### Log entry, crystals of space group Pmn2_1 that contain tin: lattice parameter c and density of states near the Fermi level

For this entry we calculated the lattice parameter c and density of states near the Fermi level of 9 crystals of space group Pmn2_1 that contain tin, using PBEsol as implemented in Quantum ESPRESSO 7.5.

| crystal | c (Å) | DOS within 0.2 eV of the Fermi level (states/eV per atom) |
|---|---|---|
| NiAg2Sn | 5.85 | 0.5 |
| NiPdSn2 | 6.12 | 0.3 |
| Ge2SnPb | 6.23 | 0.1 |
| ZrSiSnC | 4.45 | 0.6 |
| TiSiSnC | 4.22 | 0.6 |
| SnGeSiC | 5.01 | 0.3 |
| PdPtSn2 | 6.32 | 0.2 |
| SiSnPbC | 5.28 | 0.4 |
| TaSiSnC | 4.33 | 0.5 |

Crystals with a higher density of states near the Fermi level tend to have a smaller lattice parameter c, though this is a tendency and not a strict rule. For NiAg2Sn and SnGeSiC the rule breaks down. The density of states near the Fermi level is 0.5 states/eV per atom for NiAg2Sn and 0.3 states/eV per atom for SnGeSiC, while the lattice parameter c is 5.85 Å for NiAg2Sn and 5.01 Å for SnGeSiC, so the lattice parameter c of NiAg2Sn is larger. Averaged over the 5 crystals that contain carbon, the lattice parameter c is 4.66 Å, compared with 6.13 Å for the remaining ones. The lattice parameter c ranges from 4.22 Å for TiSiSnC up to 6.32 Å for PdPtSn2.